Computed minimum direct gaps of crystals that contain silicon

Let's look at 9 crystals that contain silicon. We use SIESTA with PBEsol+U to calculate their minimum direct gaps, and the table sums them up. We don't relax the structures in these runs. That step uses PBEsol, a different method, and happens first. We don't compute the mean atomic mass. It follows directly from the chemical formula.

| crystal | mean atomic mass (u) | minimum direct gap (eV) |
|---|---|---|
| Li8SiO6 (P6_3cm) | 12.0 | 4.592 |
| TiSiO4 (P2) | 23.3 | 4.291 |
| TiSiO4 (Cmmm) | 23.3 | 1.439 |
| Si3GeO8 (C2) | 23.7 | 4.776 |
| Si3SnO8 (C2) | 27.6 | 3.529 |
| HfSi3O8 (C2) | 32.6 | 5.421 |
| HfSiO4 (C2/m) | 45.1 | 4.778 |
| ZrHf2SiO8 (I-4m2) | 50.4 | 4.105 |
| Hf2SiSnO8 (I-4m2) | 52.6 | 3.473 |

In this table, minimum direct gap and mean atomic mass don't track each other in any clear way. For Si3SnO8 we find a minimum direct gap of 3.529 eV and a mean atomic mass of 27.6 u. For Hf2SiSnO8 the minimum direct gap is about the same, 3.473 eV, but the mean atomic mass is clearly different, 52.6 u. The minimum direct gap runs from 1.439 eV for TiSiO4 (Cmmm) up to 5.421 eV for HfSi3O8.